Calculated density of states near the Fermi level, distance to the site's neighbours, change in volume per atom and substitution energy of molybdenum-doped crystals that contain silicon

The table lists the density of states near the Fermi level, distance to the site's neighbours, change in volume per atom and substitution energy of 9 molybdenum-doped crystals that contain silicon, calculated with PBEsol in the unnamed code.

| crystal | crystal structure | defect | DOS within 0.4 eV of the Fermi level (states/eV per atom) | mean distance to neighbours (Å) | change in volume (%) | substitution energy (eV) |
|---|---|---|---|---|---|---|
| CoSi2 | fluorite | Mo-doped, cell of 24 atoms | 0.279 | 2.514 | 2.75 | 2.2 |
| Hf2V2SiGe | P4mm | Mo-doped, cell of 24 atoms | 0.440 | 2.592 | 0.62 | 0.2 |
| TiReSi | P-62m | Mo-doped, cell of 27 atoms | 0.348 | 2.475 | 0.46 | 0.4 |
| TiTaSi4 | Amm2 | Mo-doped, cell of 30 atoms | 0.417 | 2.638 | 0.22 | 1.4 |
| W3Si5Ge | Fmm2 | Mo-doped, cell of 27 atoms | 0.148 | 2.621 | -0.06 | -0.5 |
| W2Si3Ge | Cmmm | Mo-doped, cell of 24 atoms | 0.163 | 2.611 | -0.07 | -0.5 |
| ZrTiSi4 | Amm2 | Mo-doped, cell of 30 atoms | 0.341 | 2.664 | -0.27 | 1.5 |
| TiSi2 | Fddd | Mo-doped, cell of 36 atoms | 0.323 | 2.658 | -0.47 | 0.2 |
| Ta2Si | I4/mcm | Mo-doped, cell of 24 atoms | 0.616 | 2.991 | -0.59 | 0.4 |

At the two ends of the change in volume per atom range are Mo-doped CoSi2, with 2.75 %, and Mo-doped Ta2Si, with -0.59 %. There is a general tendency for the change in volume per atom to be smaller in crystals where the distance to the site's neighbours is larger. Mo-doped TiTaSi4 goes against this tendency. Its distance to the site's neighbours is larger than that of Mo-doped W2Si3Ge (2.638 Å against 2.611 Å), yet its change in volume per atom is larger (0.22 % against -0.07 %). Energies of the neutral defects here are computed for atoms taken from or given to the pure elements.